The electron affinity and band gap of films with (11-20) faces

Here we collect calculated values of the electron affinity and band gap for 14 films with (11-20) faces. Every value comes from LDA calculations run in SIESTA. The crystal structures had been relaxed beforehand with a different method, PBE.

| crystal | crystal structure | film | electron affinity (eV) | band gap (eV) |
|---|---|---|---|---|
| ZnGeN2(11-20) | R3m | 4.8 Å | 5.337 | 0.49 |
| AlInS3(11-20) | R3c | 9.5 Å | 5.022 | 1.20 |
| AlGa2In2As5(11-20) | R3m | 6.3 Å | 4.784 | 0.45 |
| GaInAs2(11-20) | R3m | 6.3 Å | 4.716 | 0.44 |
| Al2InN3(11-20) | P3m1 | 4.9 Å | 4.445 | 0.75 |
| InAuTe2(11-20) | P3m1 | 9.3 Å | 4.286 | 0.86 |
| MgZnO2(11-20) | R-3m | 7.6 Å | 3.983 | 0.86 |
| AlGaSbP(11-20) | R3m | 4.1 Å | 3.751 | 1.65 |
| SiGe2Sn(11-20) | R3m | 6.3 Å, H-capped | 3.646 | 1.17 |
| Li2Zn2AsP(11-20) | R3m | 6.2 Å | 3.626 | 0.77 |
| Si2Ge3Sn(11-20) | P3m1 | 8.2 Å, H-capped | 3.575 | 1.05 |
| LiTaO3(11-20) | R3c | 5.2 Å | 2.791 | 3.71 |
| NaS(11-20) | P6_3/mmc | 9.0 Å | 2.701 | 1.27 |
| KCaCO3F(11-20) | P-6m2 | 10.3 Å | 1.710 | 4.10 |

The electron affinity and the band gap tend to move in opposite directions: a larger electron affinity mostly goes with a smaller band gap. The trend does not hold for AlInS3(11-20) and Li2Zn2AsP(11-20). Although the electron affinity of AlInS3(11-20) is larger (5.022 eV against 3.626 eV), its band gap of 1.20 eV is larger than the 0.77 eV of Li2Zn2AsP(11-20). For the electron affinity, the extremes are ZnGeN2(11-20) (5.337 eV) and KCaCO3F(11-20) (1.710 eV), the former being the largest and the latter the smallest. The 3 crystals that contain oxygen have a mean electron affinity of 2.828 eV, the others a mean of 4.172 eV.